## Comparing films that contain copper by mean nearest-neighbour distance, surface energy and work function

Using LDA in SIESTA 5.4.2, we calculated the mean nearest-neighbour distance, surface energy and work function of 7 films that contain copper, and the results are collected in the table below.

```
crystal,crystal structure,film,mean nearest-neighbour distance (Å),surface energy (J/m²),work function (eV)
Ca2CuO3(001),Immm,12.0 Å,2.03,1.1,2.7
Al4CuRu(100),I422,9.0 Å,2.49,2.0,4.3
CuSn(10-10),NiAs type,14.3 Å,2.54,1.2,4.4
CuAuSn(100),I4/mmm,4.1 Å,2.58,1.4,4.4
Cu2AuSn3(100),C2/m,10.9 Å,2.61,1.1,4.4
Ni2Cu5(100),C2/m,8.2 Å,2.41,2.7,4.8
CuO(101),P4_2/mmc,10.1 Å,1.86,1.1,5.8
```

For work function, CuO(101) sits at the upper end of the table with 5.8 eV and Ca2CuO3(001) at the lower end with 2.7 eV. Knowing the mean nearest-neighbour distance of a crystal in this table tells one little about its work function.